**Crystals of space group I4/mmm that contain oxygen: volume per atom and maximum atomic spin moment**

The table holds 15 crystals of space group I4/mmm that contain oxygen with their volume per atom and maximum atomic spin moment, all calculated with r2SCAN using the unnamed plane-wave code.

```
crystal        volume per atom (Å³)  max. spin moment of an atom (μB)
Gd2CuO4                      12.754                              6.91
Gd2SbO2                      20.250                              6.91
Ba2Fe2H2Se2O                 18.954                              3.47
Sr2CrO4                      12.856                              1.66
Eu3In2O5F2                   15.423                              6.92
Ba2MnMoO6                    13.700                              4.15
Y2NiO4                       11.866                              1.51
VO2                          23.278                              0.78
Ba2Fe2Se2OF2                 19.094                              3.47
Nd2CuO4                      13.173                              2.83
Sr2Fe2Se2OF2                 17.255                              3.44
La2MoO2                      22.939                              4.00
Ba2Fe2Se2Br2O                23.539                              3.51
La2NiO4                      13.408                              1.53
Gd2BiO2                      20.837                              6.91
```

The volume per atom does not follow the maximum atomic spin moment in any obvious way here. Averaged over the 3 crystals that contain gadolinium, the maximum atomic spin moment is 6.91 μB. For the rest it is 3.11 μB. Of all rows, Eu3In2O5F2 shows the largest maximum atomic spin moment, at 6.92 μB. The smallest maximum atomic spin moment belongs to VO2, at 0.78 μB.